## A data brief on platinum vacancies in crystals that contain platinum: defect formation energy and outward shift of the neighbours

We calculated the defect formation energy and outward shift of the neighbours of 11 platinum vacancies in crystals that contain platinum with PBEsol, using VASP. The results are summarized in the table.

```
crystal	crystal structure	defect	defect formation energy (eV)	mean outward shift of neighbours (Å)
PdPtTe2Se2	P3m1	Pt vacancy, cell of 23 atoms	1.82	0.099
PtMo3	Pm-3n	Pt vacancy, cell of 31 atoms	3.58	-0.067
Al2CuPt	P4/mmm	Pt vacancy, cell of 31 atoms	1.98	-0.022
ZrPt4MoSi6	Pm	Pt vacancy (site 1 of 4), cell of 23 atoms	3.02	-0.009
LiMg2Pt	Heusler	Pt vacancy, cell of 31 atoms	2.74	0.044
BaSrPt2As2	P-3m1	Pt vacancy, cell of 23 atoms	1.11	0.046
PtRh	R-3m	Pt vacancy, cell of 31 atoms	1.47	-0.054
FeCo6Pt	P4/mmm	Pt vacancy, cell of 31 atoms	2.37	-0.080
FePt3	Cu3Au type	Pt vacancy, cell of 31 atoms	1.44	-0.059
AlGaPt10P2	Pmmm	Pt vacancy (site 2 of 4), cell of 27 atoms	1.23	-0.050
HfPtSi2	Pmn2_1	Pt vacancy, cell of 31 atoms	2.18	-0.049
```

In this table, the outward shift of the neighbours and the defect formation energy show no clear relation to each other. The outward shift of the neighbours ranges from -0.080 Å for the Pt vacancy in FeCo6Pt to 0.099 Å for the Pt vacancy in PdPtTe2Se2.